# Crystals of space group P-1: transverse speed of sound and lattice parameter b

Below are the transverse speed of sound and lattice parameter b of 11 crystals of space group P-1. All values were calculated with MACE-MPA-0+D3(BJ), using MACE 0.3.16.

```
crystal         transverse speed of sound (km/s)  b (Å)
TeSe3O12                                     3.7   5.06
Te3SeO12                                     3.9   5.16
Hf2SiGeO8                                    3.8   5.39
Ba2Sr2ZrHf3O12                               3.5   5.88
Na4Zn2GeSnO8                                 3.5   6.18
Sc8Al2GaInN12                                5.3   6.28
Ga8GeSnO16                                   3.5   6.31
In8SiGeO16                                   2.7   6.78
Na2ZnSnO4                                    3.4   7.21
NbAsO4                                       2.9   7.56
NaLiY2S4                                     3.2   7.74
```

Highest value of transverse speed of sound: Sc8Al2GaInN12, 5.3 km/s. Lowest value: In8SiGeO16, 2.7 km/s. In most cases, a crystal whose transverse speed of sound is higher has a smaller lattice parameter b. An exception: Sc8Al2GaInN12, with a higher transverse speed of sound than TeSe3O12 (5.3 km/s against 3.7 km/s), has a lattice parameter b of 6.28 Å, which is larger than the 5.06 Å of TeSe3O12.